### The density, mean nearest-neighbour distance and formation energy of crystals of space group Cm that contain arsenic

Using PET-OMat-S in UPET, I worked out the density, mean nearest-neighbour distance and formation energy for 12 crystals of space group Cm that contain arsenic, and these calculated values make up the table below. The mean atomic mass was not calculated but simply worked out from each formula.

| crystal | density (g/cm³) | mean nearest-neighbour distance (Å) | mean atomic mass (u) | formation energy (eV/atom) |
|---|---|---|---|---|
| Al3Ga3AsN5 | 4.7 | 1.9808 | 36.26 | -0.68 |
| Ga6AsN5 | 5.8 | 2.0112 | 46.94 | -0.30 |
| Au4AsP5 | 8.5 | 2.2992 | 101.77 | -0.14 |
| AlIn4BAs5P | 5.0 | 2.4278 | 75.22 | -0.11 |
| AlGa3SbAs2P | 4.6 | 2.4736 | 67.34 | -0.30 |
| Ga4Sb2AsP | 5.0 | 2.4998 | 78.54 | -0.22 |
| AlGa2SbAs2 | 4.7 | 2.5185 | 73.01 | -0.29 |
| Ga8Sb3As5 | 5.2 | 2.5255 | 81.10 | -0.24 |
| Al3GaIn2SbAs5 | 4.6 | 2.5302 | 73.06 | -0.31 |
| Nb2AsP | 7.1 | 2.5679 | 72.93 | -0.83 |
| AlGa3Bi2As2 | 5.9 | 2.5715 | 100.49 | -0.12 |
| In2SbAs | 5.4 | 2.7311 | 106.58 | -0.16 |

Of the crystals in the table, AlIn4BAs5P has the highest formation energy (-0.11 eV/atom) and Nb2AsP has the lowest formation energy (-0.83 eV/atom). Broadly speaking, the formation energy and the mean atomic mass rise together, though there are some exceptions.

One exception concerns AlIn4BAs5P and In2SbAs. The formation energy is higher for AlIn4BAs5P (-0.11 eV/atom) than for In2SbAs (-0.16 eV/atom), while the mean atomic mass of AlIn4BAs5P, at 75.22 u, is lower than that of In2SbAs, at 106.58 u. Another case that does not fit is Ga6AsN5 against Nb2AsP. Although Ga6AsN5 has the higher formation energy, at -0.30 eV/atom rather than -0.83 eV/atom, its mean atomic mass of 46.94 u is lower than the 72.93 u calculated for Nb2AsP.